This memo reports ionisation energy, electron affinity and minimum direct gap for 10 films that contain oxygen. All values come from PBE+D4 calculations in VASP 6.6.1. The structures are relaxed with PBEsol first and then used as they are.

| crystal | crystal structure | film | ionisation energy (eV) | electron affinity (eV) | minimum direct gap (eV) |
|---|---|---|---|---|---|
| CO2(001) | P4_12_12 | 4.2 Å | 9.22 | 3.83 | 5.511 |
| Ga2O3(0001) | R-3c | 6.7 Å | 7.18 | 4.04 | 3.195 |
| Si2N2O(110) | Cmc2_1 | 18.8 Å | 6.70 | 2.94 | 3.943 |
| Al2O3(001) | C2/m | 10.9 Å | 6.57 | 3.75 | 2.825 |
| Au2O3(010) | Fdd2 | 12.8 Å | 6.50 | 6.24 | 0.295 |
| KCaCO3F(11-20) | – | 8 Å, O at the surface | 5.74 | 1.83 | 3.918 |
| GaInO3(0001) | R-3 | 4.7 Å | 5.26 | 3.90 | 1.416 |
| Bi2SeO2(101) | I4/mmm | 11.1 Å | 4.54 | 3.17 | 1.499 |
| MgZnO2(110) | P4/mmm | 8.5 Å | 4.47 | 3.19 | 2.688 |
| Bi2TeO2(101) | I4/mmm | 11.4 Å | 3.89 | 3.27 | 0.746 |

A higher ionisation energy usually goes with a larger minimum direct gap in this set. Au2O3(010) and MgZnO2(110) go the other way. Au2O3(010) has the higher ionisation energy, 6.50 eV against 4.47 eV, and still its minimum direct gap is smaller, 0.295 eV against 2.688 eV.

Al2O3(001) and Au2O3(010) have nearly the same ionisation energy, 6.57 eV and 6.50 eV, but clearly different minimum direct gaps, 2.825 eV and 0.295 eV. CO2(001) tops the table in minimum direct gap with 5.511 eV. Au2O3(010) sits at the bottom with 0.295 eV.